### Density of states near the Fermi level, density, mean nearest-neighbour distance and Fermi velocity of crystals that contain indium

Using PBE in GPAW, we computed the density of states near the Fermi level, density, mean nearest-neighbour distance and Fermi velocity of 8 crystals that contain indium. The table summarizes what came out.

```
crystal     structure  DOS within 0.2 eV of the Fermi level (states/eV per atom)  density (g/cm³)  mean nearest-neighbour distance (Å)  mean Fermi velocity (×10⁵ m/s)
InAgSn   half-Heusler                                                      0.327              7.0                                2.972                            9.31
Li2InAu         F-43m                                                      0.313              7.7                                2.833                           10.39
LiIn2Ru       Heusler                                                      0.512              8.1                                2.819                            6.29
AlInSbN          P3m1                                                      0.219              5.2                                2.177                            4.55
In3Au          P4/mmm                                                      0.417              9.2                                3.087                            9.72
InSb             C2/m                                                      0.574              7.2                                3.281                           10.38
KInPd    half-Heusler                                                      0.535              5.0                                3.044                            4.88
InCu             R-3m                                                      0.374              8.0                                2.795                           11.87
```

Of the crystals listed, InSb has the largest mean nearest-neighbour distance (3.281 Å) and AlInSbN has the smallest mean nearest-neighbour distance (2.177 Å). The table shows a positive tendency between density of states near the Fermi level and mean nearest-neighbour distance. A higher density of states near the Fermi level mostly comes with a larger mean nearest-neighbour distance. When LiIn2Ru and InAgSn are compared, the tendency is reversed: LiIn2Ru has the higher density of states near the Fermi level, 0.512 states/eV per atom against 0.327 states/eV per atom, yet its mean nearest-neighbour distance is smaller, 2.819 Å against 2.972 Å. InCu and Li2InAu are a further exception. The density of states near the Fermi level is higher for InCu (0.374 states/eV per atom) than for Li2InAu (0.313 states/eV per atom), but the mean nearest-neighbour distance does not follow, since 2.795 Å for InCu is smaller than 2.833 Å for Li2InAu.